All values in this table were calculated with PBEsol, using the unnamed plane-wave code. It covers the elastic constant C11, density and elastic constant C13 of 11 crystals that contain antimony. No conclusion was drawn on whether all listed crystals could be made, since calculations of this kind did not address that, and some were hypothetical.

```
crystal      structure  C11 (GPa)  density (g/cm³)  C13 (GPa)
Al2GaIn2Sb5        R3m       84.2             5.12       26.7
Pt2Bi3Sb           R-3      143.0            12.82       80.2
Ga7Sb2As2P3        R3m      128.1             5.00       32.8
RuSbO3             R3c      299.0             7.97       98.4
In5Sb4As           R3m       76.6             5.66       26.3
GaIn2Sb3          P3m1       78.2             5.64       25.7
Ga6SbP5           P3m1      131.9             4.50       37.9
In3SbP2          I-4m2       96.9             5.17       44.5
AgSbS2             R3m       81.2             5.34       57.1
In3Sb2P           P3m1       80.4             5.45       28.7
AlB2SbP2          P3m1      207.2             3.88       47.5
```

The highest elastic constant C13 in the table belonged to RuSbO3, at 98.4 GPa, and the lowest to GaIn2Sb3, at 25.7 GPa. As a rule, where the elastic constant C11 was higher, the elastic constant C13 was higher too. Against the tendency, Ga7Sb2As2P3 shows a higher elastic constant C11 than AgSbS2 (128.1 GPa vs. 81.2 GPa), while its elastic constant C13 is lower (32.8 GPa vs. 57.1 GPa). Of the entries, 5 contain indium. Their mean elastic constant C13 was 30.4 GPa, against 59.0 GPa for the others.